# The band gap, ionisation energy and surface energy of films that contain silver

This step of the workflow collects the band gap, ionisation energy and surface energy of 15 films that contain silver, each calculated with PBEsol using the unnamed code.

<table>
<tr><th>crystal</th><th>crystal structure</th><th>film</th><th>band gap (eV)</th><th>ionisation energy (eV)</th><th>surface energy (J/m²)</th></tr>
<tr><td>BaAgP(11-20)</td><td>P6_3/mmc</td><td>8.9 Å</td><td>0.6</td><td>3.309</td><td>0.84</td></tr>
<tr><td>InAgSe2(100)</td><td>P4/nmm</td><td>7.9 Å</td><td>0.2</td><td>4.694</td><td>0.43</td></tr>
<tr><td>Ag2SnTe2Se(010)</td><td>Cmc2_1</td><td>20.1 Å</td><td>0.2</td><td>4.806</td><td>0.17</td></tr>
<tr><td>AlGaAg2As2I2(100)</td><td>C2</td><td>6.1 Å</td><td>1.2</td><td>4.826</td><td>0.29</td></tr>
<tr><td>KAgSb2S4(100)</td><td>C2</td><td>17.1 Å</td><td>1.2</td><td>4.911</td><td>0.04</td></tr>
<tr><td>AlAgO2(10-10)</td><td>P6_3/mmc</td><td>7.5 Å</td><td>1.1</td><td>5.194</td><td>1.01</td></tr>
<tr><td>MgAg2GeTe4(100)</td><td>I-42m</td><td>9.5 Å</td><td>0.4</td><td>5.199</td><td>0.55</td></tr>
<tr><td>Ag2SiSe3(100)</td><td>Cmc2_1</td><td>18.0 Å</td><td>0.9</td><td>5.287</td><td>0.11</td></tr>
<tr><td>BeAg2SnS4(100)</td><td>I-4</td><td>11.3 Å</td><td>1.2</td><td>5.352</td><td>0.72</td></tr>
<tr><td>Ag3PSe4(100)</td><td>Pmn2_1</td><td>3.9 Å</td><td>1.2</td><td>5.360</td><td>0.46</td></tr>
<tr><td>Ag3AsS4(100)</td><td>Pmn2_1</td><td>7.7 Å</td><td>1.4</td><td>5.786</td><td>0.30</td></tr>
<tr><td>AgBr(11-20)</td><td>wurtzite</td><td>17.4 Å</td><td>1.3</td><td>6.066</td><td>0.06</td></tr>
<tr><td>AlAgHg2S4(100)</td><td>I-42m</td><td>11.5 Å</td><td>1.3</td><td>6.347</td><td>0.40</td></tr>
<tr><td>LiAgCl2(10-10)</td><td>R-3m</td><td>7.5 Å</td><td>2.3</td><td>6.381</td><td>0.25</td></tr>
<tr><td>LiAgF4(001)</td><td>P2_1/c</td><td>4.0 Å</td><td>1.7</td><td>8.204</td><td>0.22</td></tr>
</table>

Among the crystals, 4 contain selenium. Their mean band gap is 0.6 eV, compared with 1.2 eV for the remaining ones. As a general tendency, the band gap and the ionisation energy rise together: crystals whose band gap is larger usually have a higher ionisation energy. This does not hold for AlGaAg2As2I2(100) and Ag2SiSe3(100). Although AlGaAg2As2I2(100) has the larger band gap of the two (1.2 eV against 0.9 eV), its ionisation energy is lower, at 4.826 eV against 5.287 eV. Another case that does not follow the tendency is BaAgP(11-20) compared with Ag2SnTe2Se(010). With 0.6 eV, BaAgP(11-20) has the larger band gap of the two, against 0.2 eV for Ag2SnTe2Se(010), but its ionisation energy of 3.309 eV is lower than the 4.806 eV found for Ag2SnTe2Se(010).